## Calculated maximum atomic spin moments of crystals that contain cobalt

For 15 crystals that contain cobalt, the maximum atomic spin moments were obtained from PBEsol calculations carried out with VASP 6.6.1, and the results are collected in the following table. Unlike the other columns, the mean atomic mass is determined by the formula alone and was not calculated.

| crystal | structure | max. spin moment of an atom (μB) | mean atomic mass (u) |
|---|---|---|---|
| Cr2CoSe4 | C2/m | 2.866 | 68 |
| FeCoNiPt | Pmmm | 2.847 | 92 |
| FeCo | C2/m | 2.590 | 57 |
| Co3NiPt | P3m1 | 1.811 | 86 |
| ZrCoN2Cl | F222 | 1.809 | 43 |
| CoNi9Pt2 | P4/mmm | 1.791 | 81 |
| CoAg | P3m1 | 1.694 | 83 |
| Co4Cu3 | P3m1 | 1.591 | 61 |
| Co5Cu3 | R-3m | 1.590 | 61 |
| YHfCo11 | Imm2 | 1.567 | 70 |
| MnCoB | Fmmm | 1.117 | 42 |
| CoNi3PtGe | P3m1 | 0.765 | 84 |
| Nb6Co7 | R-3m | 0.603 | 75 |
| Al4CoNi2Ag | Pmmm | 0.394 | 49 |
| Al5CoCuIrRu2 | Pm | 0.194 | 65 |

The maximum atomic spin moment and the mean atomic mass show no evident connection across these crystals. With maximum atomic spin moments of 1.809 μB and 1.791 μB, ZrCoN2Cl and CoNi9Pt2 are almost alike in this respect, whereas their mean atomic masses, 43 u and 81 u, are clearly apart.